**Results for crystals with the zinc-blende structure: band gaps**

Listed here are band gaps for 12 crystals with the zinc-blende structure. The values were obtained from calculations with PBEsol in Elk. The crystal structures had been relaxed beforehand with PBE. Values of mean atomic mass are taken from the formula and were not calculated.

```
crystal  mean atomic mass (u)  band gap (eV)
GeC                     42.32           1.54
AlP                     28.98           1.49
AlAs                    50.95           1.40
SiC                     20.05           1.26
BP                      20.89           1.14
BAs                     42.87           1.11
ZnTe                    96.49           0.98
SiGe                    50.36           0.51
GaAs                    72.32           0.00
GeSn                    95.67           0.00
NiSi                    43.39           0.00
TaGe                   126.79           0.00
```

No monotonic trend in band gap is found down the group in the series BAs 1.11 eV, AlAs 1.40 eV, GaAs 0.00 eV, in which only one element is varied. Where the mean atomic mass is higher, the band gap is usually smaller. One exception is given by ZnTe and NiSi, with values of mean atomic mass of 96.49 u and 43.39 u and values of band gap of 0.98 eV and 0.00 eV. Here the crystal with the higher mean atomic mass, ZnTe, has the larger band gap. A further exception is given by GeC and SiC: the mean atomic mass of GeC is higher (42.32 u against 20.05 u), yet its band gap is larger (1.54 eV against 1.26 eV). Although the mean atomic mass is almost equal for AlAs (50.95 u) and SiGe (50.36 u), the band gap differs clearly, at 1.40 eV against 0.51 eV.